### Calculated values of density of states near the Fermi level and Fermi velocity for crystals that contain zinc

Calculations with PBE in FLEUR were carried out for 10 crystals that contain zinc. The resulting density of states near the Fermi level and Fermi velocity are summarized in the table. Prior to these calculations, the structures were relaxed with PBEsol. Unlike the other quantities, the mean atomic mass was not calculated but derived from the formula.

| crystal | structure | DOS within 0.2 eV of the Fermi level (states/eV per atom) | mean atomic mass (u) | mean Fermi velocity (×10⁵ m/s) |
|---|---|---|---|---|
| MgZn2Au | Heusler | 0.19 | 88 | 13.975 |
| MgZn2Ag | Heusler | 0.24 | 66 | 12.686 |
| ZnAu | NiAs type | 0.25 | 131 | 10.829 |
| ZnCu | R-3m | 0.27 | 64 | 11.512 |
| ZrZn2In | P4/mmm | 0.34 | 84 | 6.097 |
| Zn2HgSn | F-43m | 0.39 | 113 | 11.321 |
| ZnAlPt | half-Heusler | 0.39 | 96 | 9.770 |
| TiZn3 | Cu3Au type | 0.77 | 61 | 3.651 |
| TiZn2Co | P4/mmm | 0.90 | 59 | 2.982 |
| TbZn2Ga | Heusler | 2.25 | 90 | 1.175 |

- The highest density of states near the Fermi level in the table is found for TbZn2Ga (2.25 states/eV per atom), and the lowest density of states near the Fermi level for MgZn2Au (0.19 states/eV per atom).
- Across the table, a higher density of states near the Fermi level mostly coincides with a lower Fermi velocity.
- Counter to the trend, Zn2HgSn shows a Fermi velocity of 11.321 ×10⁵ m/s, which is higher than the 6.097 ×10⁵ m/s found for ZrZn2In, even though Zn2HgSn has the higher density of states near the Fermi level (0.39 states/eV per atom against 0.34 states/eV per atom).